This data set lists the distance to the site's neighbours, maximum gap near the Fermi level and change in volume per atom of 6 point defects in crystals that contain zinc, all calculated with PBE in VASP 6.6.1.

```
crystal  crystal structure                      defect  mean distance to neighbours (Å)  max. gap near the Fermi level (eV)  change in volume (%)
ZnTe           zinc blende                      25% As                             2.45                                1.09                 −6.28
MgZnF4                Cmmm  Al-doped, cell of 24 atoms                             1.86                                4.46                  0.82
ZnCd2S3               P3m1  In-doped, cell of 24 atoms                             2.56                                0.97                  1.63
MgZnO2                R-3m  Ga-doped, cell of 28 atoms                             2.12                                2.13                  1.82
HgZnTe2               P3m1                    11.1% Bi                             3.04                                0.20                  1.83
MgZnSe2               R-3m  In-doped, cell of 28 atoms                             2.80                                0.20                  2.27
```

The distance to the site's neighbours is largest for HgZnTe2 with 11.1% Bi, with 3.04 Å, and smallest for Al-doped MgZnF4, with 1.86 Å. In general, the maximum gap near the Fermi level runs against the distance to the site's neighbours: where the distance to the site's neighbours is larger, the maximum gap near the Fermi level is usually smaller. For the 3 crystals that contain magnesium, the mean distance to the site's neighbours comes to 2.26 Å, against 2.68 Å for the other entries.